# Change in volume per atom and distance to the site's neighbours: results for point defects in crystals that contain phosphorus

We ran AM05 calculations in SIESTA for 10 point defects in crystals that contain phosphorus. The table shows the resulting change in volume per atom and distance to the site's neighbours.

```
crystal     crystal structure                                                              defect  change in volume (%)  mean distance to neighbours (Å)
LiFeP                  P4/nmm                                                            12.5% Sb                   3.6                             2.49
SrZn2P2                 P-3m1                                          Au-doped, cell of 30 atoms                   0.3                             2.55
LaCo2P2                I4/mmm                                                              25% Cl                   0.8                             2.33
Ga2AsP                    R3m                                                            12.5% Si                   0.5                             2.39
AgPTeS                     Cc                                                              25% As                  -5.2                             2.40
Al3Ga2P5                  R3m                                                              25% Si                  -0.9                             2.30
CuSnPF                 P4/mmm                                                            12.5% Ag                   0.8                             2.39
Li2ZnCdP2                 R3m  Al-doped, +2% biaxial strain in the (0001) plane, cell of 24 atoms                   0.1                             2.49
Al3PN2                   P3m1                                                            16.7% Cd                   1.5                             2.19
Li4Zn4As3P              P-43m                                          In-doped, cell of 24 atoms                   4.3                             2.68
```

We see no clear link between the change in volume per atom and the distance to the site's neighbours here. Crystals that contain lithium (3 of them) average 2.7 % in change in volume per atom, the rest -0.3 %.